For this table we took 13 crystals of two elements and ran PBE calculations in the unnamed plane-wave code to get their volumes per atom. The mean atomic mass was simply worked out from each formula and was not part of the calculated results.

```
crystal             mean atomic mass (u)  volume per atom (Å³)
HfH3 (P6/mmm)                       45.4                   9.8
B2P (Pnnm)                          17.5                  10.1
Ta4H3 (P-42m)                      103.8                  11.5
TaO (Pnna)                          98.5                  13.0
Hf3H2 (P-3m1)                      107.5                  13.9
AlRu (NiAs type)                    64.0                  14.1
KH3 (Cmm2)                          10.5                  15.7
AuRe2 (I4/mmm)                     189.8                  16.0
SrO (rock salt)                     51.8                  17.5
CuAs3 (Cu3Au type)                  72.1                  17.8
Hf4C (P4/mmm)                      145.2                  19.5
BeTe (P6/mmm)                       68.3                  21.1
KAs3 (Cu3Au type)                   66.0                  22.2
```

Between mean atomic mass and volume per atom we found no clear relation in this table. Averaged over the 4 crystals that contain hydrogen, the volume per atom came to 12.7 Å³, and over the rest to 16.8 Å³. KAs3 stood out with the largest volume per atom of the set, 22.2 Å³, and HfH3 with the smallest volume per atom, 9.8 Å³.